This file holds volume per atom and density for 16 crystals of space group P3m1. The values come from PET-OMAD-S calculations run in UPET. Note on mean atomic mass: it is derived from the formula alone.

```
crystal     mean atomic mass (u)  volume per atom (Å³)  density (g/cm³)
TiSi5C6                     21.7                 10.77              3.3
B3AsP2                      28.2                 12.23              3.8
B3SbP2                      36.0                 13.53              4.4
TaSi3C4                     39.2                 11.26              5.8
AlInCO                      42.5                 13.68              5.2
AlBAs2                      46.9                 18.10              4.3
Si3Ge2PbC2                  57.6                 16.23              5.9
SiGe5                       65.2                 22.24              4.9
In3PN2                      67.2                 18.44              6.1
Zn2Cd4TeS5                  72.4                 24.29              4.9
Ge7Sn                       78.4                 24.22              5.4
Ba2SO                       80.7                 33.03              4.1
Cu2AgSn                     88.4                 16.31              9.0
InAgSe2                     95.2                 27.57              5.7
TaWC2                       97.2                 13.20             12.2
HfGe3Pb5C3                 122.4                 22.36              9.1
```

In most cases, the mean atomic mass is higher where the volume per atom is larger. This is a tendency, not a rule. The trend does not hold for SiGe5 and TaWC2. Volume per atom: 22.24 Å³ for SiGe5, 13.20 Å³ for TaWC2. Mean atomic mass: 65.2 u for SiGe5, 97.2 u for TaWC2. So SiGe5 has the larger volume per atom, but its mean atomic mass is lower.